**Films with (10-10) faces: density of states near the Fermi level and work function**

This table gives density of states near the Fermi level and work function for 6 films with (10-10) faces. None of these values are measured. They come from PBEsol calculations carried out in VASP. Before these calculations, the structures were relaxed with a different method, LDA.

| crystal | crystal structure | film | DOS within 0.2 eV of the Fermi level (states/eV per atom) | work function (eV) |
|---|---|---|---|---|
| TiS(10-10) | NiAs type | 13.8 Å | 0.9 | 4.0 |
| GeSn(10-10) | NiAs type | 10.1 Å | 0.4 | 4.1 |
| Ru(10-10) | hcp | 11.6 Å | 1.1 | 4.9 |
| ScRuGe(10-10) | P-62m | 5.9 Å | 0.8 | 3.9 |
| NiPd(10-10) | R-3m | 6.1 Å | 1.6 | 5.1 |
| ZrN(10-10) | NiAs type | 10.9 Å | 0.4 | 3.4 |

The work function ranges from 3.4 eV for ZrN(10-10) to 5.1 eV for NiPd(10-10). Crystals with a larger work function mostly have a higher density of states near the Fermi level as well, though this is a tendency and not a strict rule. GeSn(10-10) and ScRuGe(10-10) go against this trend. GeSn(10-10) has the larger work function of the two (4.1 eV against 3.9 eV), yet its density of states near the Fermi level (0.4 states/eV per atom) is lower than that of ScRuGe(10-10) (0.8 states/eV per atom).